Fermi velocity, mean nearest-neighbour distance, density of states near the Fermi level and formation energy for a set of crystals that contain nickel

Calculations with PBEsol in VASP 6.6.1 were carried out for 10 crystals that contain nickel, and the resulting Fermi velocity, mean nearest-neighbour distance, density of states near the Fermi level and formation energy are tabulated below.

```
crystal             mean Fermi velocity (×10⁵ m/s)  mean nearest-neighbour distance (Å)  DOS within 0.2 eV of the Fermi level (states/eV per atom)  formation energy (eV/atom)
NiPd (C2/m)                                   2.37                                 2.51                                                      1.539                       0.036
Mn2NiCu (R3m)                                 2.43                                 2.40                                                      1.232                       0.050
MnCoNi (P3m1)                                 2.56                                 2.39                                                      1.537                       0.038
NiAgSbCl (R3m)                                3.39                                 2.52                                                      0.559                      −0.097
TiNi2Ag (Heusler)                             3.40                                 2.57                                                      0.938                      −0.162
Ta3Ni (Cu3Au type)                            3.56                                 2.83                                                      1.184                       0.088
HfNi2W (Pmmm)                                 3.64                                 2.62                                                      0.959                      −0.092
MnNiTe2 (P-3m1)                               4.29                                 2.67                                                      0.590                      −0.131
InNi2Cu (I4/mmm)                              6.62                                 2.58                                                      0.366                      −0.099
Li2InNi (F-43m)                               6.85                                 2.65                                                      0.461                      −0.210
```

At one end of the range lies Ta3Ni, whose mean nearest-neighbour distance of 2.83 Å is the largest in the table. At the other end lies MnCoNi, with 2.39 Å. Crystals with a larger mean nearest-neighbour distance are generally found to have a higher Fermi velocity as well, although the trend is not followed in every case.

An exception to this is found in Ta3Ni and InNi2Cu. The mean nearest-neighbour distance of Ta3Ni is larger (2.83 Å against 2.58 Å), yet its Fermi velocity is lower, at 3.56 ×10⁵ m/s compared with 6.62 ×10⁵ m/s. A second departure from the trend is seen for NiPd and MnCoNi. Here the larger mean nearest-neighbour distance is held by NiPd, at 2.51 Å as opposed to 2.39 Å, whereas its Fermi velocity of 2.37 ×10⁵ m/s is lower than the value of 2.56 ×10⁵ m/s calculated for MnCoNi. The crystals TiNi2Ag and InNi2Cu have nearly the same mean nearest-neighbour distance (2.57 Å and 2.58 Å), yet their values of Fermi velocity differ clearly: 3.40 ×10⁵ m/s against 6.62 ×10⁵ m/s.